Below are the formation energy and density of states near the Fermi level of 6 crystals that contain zirconium. The values come from PBE calculations done in CP2K 2026.2, not from measurement. The column with the mean atomic mass needs no calculation, since the formula fixes it.

| crystal | structure | formation energy (eV/atom) | DOS within 0.2 eV of the Fermi level (states/eV per atom) | mean atomic mass (u) |
|---|---|---|---|---|
| ZrSi3Ge2C2 | Pm | -0.030 | 0.32 | 43 |
| CsZrCl3 | P6_3/mmc | -1.761 | 0.44 | 66 |
| ZrTaWSi6 | P2 | -0.438 | 0.31 | 69 |
| ZrHf2NiSi4 | Pm | -0.596 | 0.52 | 77 |
| ZrPt3Si3Ge | Pm | -0.535 | 0.47 | 104 |
| ZrTa2 | cubic Laves | 0.077 | 2.04 | 151 |

- The density of states near the Fermi level and the mean atomic mass broadly follow each other in this table: where one is higher, the other is mostly higher.
- An example that does not fit is ZrSi3Ge2C2, whose density of states near the Fermi level (0.32 states/eV per atom) is higher than that of ZrTaWSi6 (0.31 states/eV per atom), although its mean atomic mass (43 u) is lower than that of ZrTaWSi6 (69 u).
- ZrTa2 has the highest density of states near the Fermi level in the table, 2.04 states/eV per atom, and ZrTaWSi6 the lowest, 0.31 states/eV per atom.